Comparing elastic constant C11 and effective electron mass across crystals of two elements

This table lists the elastic constant C11 and effective electron mass of 8 crystals of two elements. The values were calculated with r2SCAN in the unnamed plane-wave code.

| crystal | structure | C11 (GPa) | electron mass (mₑ) |
|---|---|---|---|
| Si3N4 | P6_3/m | 438.32 | 0.496 |
| Si13Sn | R3 | 183.68 | 0.262 |
| Sn3N4 | I-43d | 121.02 | 0.094 |
| ScN | zinc blende | 182.30 | 0.848 |
| ZnO | P6_3mc | 209.62 | 0.182 |
| SiO2 | rutile | 452.92 | 0.443 |
| CdTe | wurtzite | 59.30 | 0.094 |
| ZnTe | R3m | 85.63 | 0.114 |

The columns for elastic constant C11 and effective electron mass show a trend. The effective electron mass mostly increases as the elastic constant C11 increases. Comparing ZnO and ScN shows an exception. The elastic constant C11 is higher for ZnO (209.62 GPa) than for ScN (182.30 GPa). The effective electron mass, however, is smaller for ZnO (0.182 mₑ) than for ScN (0.848 mₑ). In elastic constant C11, Si13Sn and ScN are very close, at 183.68 GPa and 182.30 GPa. In effective electron mass, they are far apart, at 0.262 mₑ and 0.848 mₑ. A mean elastic constant C11 of 358.31 GPa is found for the 3 crystals that contain silicon. The remaining crystals give a mean of 131.57 GPa.